The table below lists the mean nearest-neighbour distance, density of states near the Fermi level and surface energy of 9 films that contain titanium, all calculated with PBEsol in the unnamed code.

```
crystal           crystal structure    film  mean nearest-neighbour distance (Å)  DOS within 0.2 eV of the Fermi level (states/eV per atom)  surface energy (J/m²)
MgTi(110)                 CsCl type  14.1 Å                                2.765                                                      1.387                   1.17
TiAl2(100)                     Cmmm   7.8 Å                                2.731                                                      0.756                   1.93
Ti5Te2Se2(110)                 C2/m   6.7 Å                                2.528                                                      1.111                   1.42
TiSiGe(010)                    Fdd2   4.3 Å                                2.476                                                      0.771                   1.78
Ti2Al3Co3(11-20)                R3m   6.9 Å                                2.461                                                      0.965                   1.53
TiPdSi2(010)                 Pmc2_1  14.3 Å                                2.425                                                      0.590                   1.57
LiTiO2(11-20)                  R-3m   4.3 Å                                1.924                                                      0.166                   1.72
TiB2(10-11)                  P6/mmm  12.1 Å                                1.921                                                      0.249                   3.50
TiAlO3(11-20)                   R3c   9.9 Å                                1.868                                                      0.399                   1.55
```

Of the crystals in the table, TiB2(10-11) has the highest surface energy, at 3.50 J/m², and MgTi(110) has the lowest, at 1.17 J/m². Broadly speaking, where the surface energy is higher, the density of states near the Fermi level is lower. Not every pair follows this. The density of states near the Fermi level of TiSiGe(010) (0.771 states/eV per atom) is higher than that of TiAlO3(11-20) (0.399 states/eV per atom), even though TiSiGe(010) has a higher surface energy, 1.78 J/m² against 1.55 J/m². Ti2Al3Co3(11-20) and TiAlO3(11-20) have nearly the same surface energy (1.53 J/m² and 1.55 J/m²), but their density of states near the Fermi level differs clearly: 0.965 states/eV per atom against 0.399 states/eV per atom.